Table of band gaps for crystals that contain oxygen

This entry gives the calculated band gaps for 20 crystals that contain oxygen, obtained with AM05 in SIESTA. The calculations use crystal structures relaxed beforehand with another method, PBEsol. The mean atomic mass listed here derives from the formula and needs no calculation.

<table>
<tr><th>crystal</th><th>structure</th><th>band gap (eV)</th><th>mean atomic mass (u)</th></tr>
<tr><td>La2FeO4</td><td>I4/mmm</td><td>0.000</td><td>56.8</td></tr>
<tr><td>HfVO4</td><td>Cmmm</td><td>0.000</td><td>48.9</td></tr>
<tr><td>VTlO3</td><td>Pbcm</td><td>2.789</td><td>60.7</td></tr>
<tr><td>BaLaPbPO6</td><td>F-43m</td><td>2.827</td><td>61.0</td></tr>
<tr><td>SiGeSb2O</td><td>Cc</td><td>0.000</td><td>72.0</td></tr>
<tr><td>Na2InH4ClO4</td><td>P4/nmm</td><td>3.501</td><td>22.0</td></tr>
<tr><td>FeNiW2O8</td><td>P2</td><td>0.000</td><td>50.9</td></tr>
<tr><td>TaGe2BiO6</td><td>Amm2</td><td>2.028</td><td>63.1</td></tr>
<tr><td>AlGaIn2O6</td><td>P-6m2</td><td>1.775</td><td>42.2</td></tr>
<tr><td>ScBiO3</td><td>Pnma</td><td>2.799</td><td>60.4</td></tr>
<tr><td>Na2AlH4ClO4</td><td>P4/nmm</td><td>4.667</td><td>14.7</td></tr>
<tr><td>Sr2CaTi3O9</td><td>P4/mmm</td><td>1.817</td><td>33.5</td></tr>
<tr><td>BaSnO3</td><td>cubic perovskite</td><td>0.445</td><td>60.8</td></tr>
<tr><td>VAl6GaO12</td><td>R3</td><td>0.000</td><td>23.7</td></tr>
<tr><td>Li2La2Ti3O10</td><td>I4/mmm</td><td>2.084</td><td>35.0</td></tr>
<tr><td>YAlO3</td><td>R-3c</td><td>5.056</td><td>32.8</td></tr>
<tr><td>Fe2SiO4</td><td>spinel</td><td>0.000</td><td>29.1</td></tr>
<tr><td>NaNiO2</td><td>P2_1/c</td><td>0.000</td><td>28.4</td></tr>
<tr><td>Hf2NO</td><td>R-3m</td><td>0.000</td><td>96.7</td></tr>
<tr><td>BaSrRu2O6</td><td>Imm2</td><td>0.000</td><td>52.3</td></tr>
</table>

The mean atomic mass and the band gap show no clear relation in this table. These calculations say nothing about whether every crystal listed here can be made, and some are known only on paper.